Values of ionisation energy, band gap and electron affinity for 12 films with (110) faces that contain iodine. They were calculated in GPAW with HSE06@PBE. The calculations use structures relaxed beforehand with PBE.

```
crystal          crystal structure                     film  ionisation energy (eV)  band gap (eV)  electron affinity (eV)
RbNaHI(110)                   P4mm                    6.1 Å                    5.32          4.147                     1.2
RbNaICl(110)                  P4mm                   12.9 Å                    6.41          4.755                     1.6
Li5H2I3(110)                     –   11 Å, H at the surface                    4.70          3.491                     1.2
Cs2PtI2Br4(110)                  –    8 Å, I at the surface                    6.37          1.806                     4.6
AgIO4(110)                   I-42m                   11.1 Å                    8.11          2.173                     5.9
Li5I3Cl2(110)                    –  11 Å, Cl at the surface                    5.37          3.772                     1.6
CsI(110)                 rock salt                   16.7 Å                    5.81          4.330                     1.5
NaAlAsI(110)                  Fmmm                   14.7 Å                    4.62          1.222                     3.4
Cs2SnI4Br2(110)               Imm2                    6.9 Å                    6.46          1.685                     4.8
Li5I3Br2(110)                    –  11 Å, Br at the surface                    5.91          4.108                     1.8
CsTlICl(110)                  P4mm                   10.5 Å                    5.52          3.591                     1.9
LiI(110)                 rock salt                    6.4 Å                    6.17          4.080                     2.1
```

- A larger band gap mostly goes with a smaller electron affinity in this table.
- Li5I3Br2(110) goes against this: its band gap is larger than that of Li5H2I3(110) (4.108 eV against 3.491 eV), yet its electron affinity is larger (1.8 eV against 1.2 eV).
- Crystals that contain bromine number 3. On average their electron affinity is 3.7 eV. For the remaining crystals it is 2.3 eV.